Work function and density of states near the Fermi level of films with (110) faces

Shown below are 6 films with (110) faces with their work function and density of states near the Fermi level. All values were calculated with PBE+D3 using CP2K 2026.2. Structural relaxation was done beforehand with PBE, a different method from that of the calculations themselves.

| crystal | crystal structure | film | work function (eV) | DOS within 0.2 eV of the Fermi level (states/eV per atom) |
|---|---|---|---|---|
| LaB6(110) | Pm-3m | 14.7 Å | 5.0 | 0.192 |
| Cu(110) | fcc | 14.2 Å | 4.3 | 0.297 |
| In(110) | bcc | 16.2 Å | 3.9 | 0.533 |
| KTl2Bi(110) | Heusler | 8.6 Å | 3.1 | 0.371 |
| SrSi2(110) | I4_1/amd | 7.9 Å | 3.5 | 0.477 |
| MgAlAg2(110) | Heusler | 4.6 Å | 4.1 | 0.289 |

Crystals with a higher density of states near the Fermi level tend to have a smaller work function. The trend does not hold everywhere. Compared with KTl2Bi(110), In(110) has a higher density of states near the Fermi level (0.533 states/eV per atom against 0.371 states/eV per atom), but its work function is larger (3.9 eV against 3.1 eV). The density of states near the Fermi level ranges from 0.192 states/eV per atom for LaB6(110) to 0.533 states/eV per atom for In(110).